This entry lists 13 crystals that contain calcium together with their minimum direct gaps, which I obtained from PBE calculations in GPAW. The geometries come from an earlier relaxation with PBEsol. The column with mean atomic mass is taken from the formula, not from any calculation.

| crystal | structure | minimum direct gap (eV) | mean atomic mass (u) |
|---|---|---|---|
| CsCaF3 | cubic perovskite | 7.31 | 46.0 |
| CaPbF4 | P2_1/m | 5.03 | 53.9 |
| SrCaHf2O6 | Pmm2 | 3.97 | 58.1 |
| CaZrO3 | cubic perovskite | 3.65 | 35.9 |
| Ca2SnO4 | Pbam | 2.97 | 37.6 |
| Ca2TaBiO6 | I4/m | 2.42 | 56.6 |
| Ca3CdO4 | P4/mmm | 2.26 | 37.1 |
| CaTi2SnO6 | Pmm2 | 1.97 | 35.1 |
| SrCaTi2O6 | Fm-3m | 1.94 | 31.9 |
| BaCaTi2O6 | Fm-3m | 1.89 | 36.9 |
| CaTi2PbO6 | I-42m | 1.87 | 43.9 |
| CaZr2PbS6 | Pmm2 | 0.85 | 62.2 |
| CaAs2C | R-3m | 0.58 | 50.5 |

There is no clear tendency linking the minimum direct gap to the mean atomic mass among these crystals. Of all entries, CsCaF3 comes out with the largest minimum direct gap (7.31 eV), while CaAs2C has the smallest (0.58 eV).